# Band gaps of crystals of space group P2_1/m that contain oxygen: calculated values

Using VASP with r2SCAN+rVV10, I calculated the band gaps of 9 crystals of space group P2_1/m that contain oxygen, and these are the values. The calculations start from structures previously relaxed with rev-vdW-DF2. Only the mean atomic mass is not a calculated quantity here, since it follows from the formula.

```
crystal  band gap (eV)  mean atomic mass (u)
CrReO6             0.0                    42
SnPbO2             0.7                    89
Sn2PbO3            0.8                    82
CrWO6              1.2                    41
Pb3TeO6            1.4                    85
CrMoO6             1.4                    30
Pb3SeO6            2.4                    80
Pb3SO6             3.2                    75
PbSeO3             3.3                    67
```

PbSeO3 has the largest band gap in the table (3.3 eV), and CrReO6 has the smallest band gap (0.0 eV). Knowing the mean atomic mass of a crystal here says little about its band gap. Averaged over the 6 crystals that contain lead, the band gap is 2.0 eV, against 0.9 eV for the rest. The series Pb3SO6 3.2 eV, Pb3SeO6 2.4 eV, Pb3TeO6 1.4 eV changes a single element down its group, and the band gap falls step by step.